Change in volume per atom, substitution energy and distance to the site's neighbours of point defects in crystals that contain platinum

The table below lists change in volume per atom, substitution energy and distance to the site's neighbours for 16 point defects in crystals that contain platinum, calculated with rev-vdW-DF2 in VASP.

\begin{tabular}{lrrrrr}
\hline
crystal & crystal structure & defect & change in volume (\%) & substitution energy (eV) & mean distance to neighbours (Å) \\
\hline
PdPtSe3S & P2\_1 & N-doped, cell of 24 atoms & -5.460 & 2.570 & 2.0524 \\
PdPtTeS & R3m & P-doped, cell of 28 atoms & 0.566 & -0.086 & 2.3354 \\
PtSeS & P3m1 & P-doped, cell of 36 atoms & -1.500 & 0.238 & 2.3834 \\
Pt3Se5S & P3m1 & Cr-doped, cell of 36 atoms & -0.124 & -0.364 & 2.4874 \\
PtSnS4 & P3m1 & Ga-doped, cell of 24 atoms & -1.901 & 0.155 & 2.4920 \\
ZrPt2Se6 & P-3m1 & As-doped, cell of 36 atoms & -0.539 & 0.430 & 2.5314 \\
TiPtSe2S2 & P-3m1 & Sb-doped, cell of 24 atoms & 2.172 & 0.790 & 2.5645 \\
PtSe2 & CdI2 type & Ga-doped, cell of 27 atoms & 1.051 & -0.046 & 2.5821 \\
Pt4Se5S3 & P3m1 & Nb-doped, cell of 36 atoms & 2.032 & -0.689 & 2.6310 \\
HfPtSe4 & P-3m1 & Br-doped, cell of 24 atoms & 0.380 & 0.419 & 2.6511 \\
Pt2TeSeS2 & P3m1 & Sb-doped, cell of 24 atoms & 0.693 & -0.186 & 2.6745 \\
PdPtTe2S2 & Pm & Br-doped, cell of 24 atoms & 2.675 & 0.181 & 2.6966 \\
PtSn2S6 & C2/m & Cl-doped, cell of 27 atoms & 0.428 & 0.149 & 2.7029 \\
PtSn2Se5S & P3m1 & I-doped, cell of 36 atoms & 2.105 & 0.170 & 2.7526 \\
PdPtSe4 & P2\_1/c & I-doped, cell of 24 atoms & 1.937 & 0.637 & 2.7875 \\
Pt3TeSe5 & P3m1 & Bi-doped, cell of 36 atoms & 2.892 & 0.904 & 2.8463 \\
\hline
\end{tabular}

Broadly, a larger distance to the site's neighbours comes with a larger change in volume per atom in this table, although the pattern is not strict. Cl-doped PtSn2S6 and Sb-doped TiPtSe2S2 go against this tendency. Cl-doped PtSn2S6 has the larger distance to the site's neighbours (2.7029 Å against 2.5645 Å), yet its change in volume per atom is smaller (0.428 % against 2.172 %). Bi-doped Pt3TeSe5 has the largest distance to the site's neighbours here, at 2.8463 Å, and N-doped PdPtSe3S the smallest, at 2.0524 Å. For the defect energies, the defects are neutral and the pure elements serve as the source and sink of atoms.